### Densities in crystals of space group Cmcm

Below you find the densities of 9 crystals of space group Cmcm. None of these values were measured. They were calculated with PBEsol in GPAW. The average atomic mass is given for reference. It follows from the formula of each crystal.

| crystal | density (g/cm³) | mean atomic mass (u) |
|---|---|---|
| CaBi2 | 8.49 | 152.7 |
| Pt3SiGe | 14.71 | 137.2 |
| BaSn | 5.57 | 128.0 |
| K2AuP | 4.65 | 76.5 |
| Al6Re | 5.13 | 49.7 |
| Sn | 5.28 | 118.7 |
| Hf3Ni2Si3 | 10.24 | 92.1 |
| Si | 2.15 | 28.1 |
| HfNi | 12.50 | 118.6 |

There is a tendency in the table. Crystals with a higher density generally show a higher mean atomic mass. It holds for most crystals, but not necessarily for all. The trend has exceptions, and Hf3Ni2Si3 and BaSn are one example. Hf3Ni2Si3 has a higher density than BaSn (10.24 g/cm³ versus 5.57 g/cm³). Still, the mean atomic mass of Hf3Ni2Si3 is lower (92.1 u versus 128.0 u). Density depends on two things. One is the mean atomic mass. The other is the volume per atom. The atoms of BaSn are heavier than those of Hf3Ni2Si3. But they also take up more room, 38.2 Å³ against 14.9 Å³. That larger volume is why BaSn is the less dense crystal. The density is highest for Pt3SiGe. Its value is 14.71 g/cm³. The density is lowest for Si. Its value is 2.15 g/cm³.